This table lists the volume per atom and density of states near the Fermi level of 9 crystals of space group R-3m, which I calculated with PBEsol in VASP. The mean atomic mass follows from the chemical formula alone, so it is not a computed result.

| crystal | mean atomic mass (u) | volume per atom (Å³) | DOS within 0.2 eV of the Fermi level (states/eV per atom) |
|---|---|---|---|
| Lu | 175.0 | 27.33 | 1.4 |
| Hg2TeS | 140.2 | 23.76 | 0.5 |
| TlAuO2 | 108.3 | 14.16 | 0.3 |
| LiHg | 103.8 | 19.24 | 0.3 |
| CoIrSi2Ge2 | 75.4 | 14.83 | 0.4 |
| ScHgF4 | 53.6 | 13.94 | 0.2 |
| CoMoSi4 | 44.5 | 13.97 | 0.4 |
| AlSbN2 | 44.2 | 11.58 | 0.2 |
| Li6LaSc | 28.2 | 22.46 | 1.3 |

The volume per atom ranges from 11.58 Å³ for AlSbN2 up to 27.33 Å³ for Lu. As a rule, the volume per atom is larger where the density of states near the Fermi level is higher, though not in every case. Compare CoMoSi4 with LiHg. With 0.4 states/eV per atom against 0.3 states/eV per atom, CoMoSi4 has a higher density of states near the Fermi level, yet its volume per atom of 13.97 Å³ is smaller than the 19.24 Å³ of LiHg.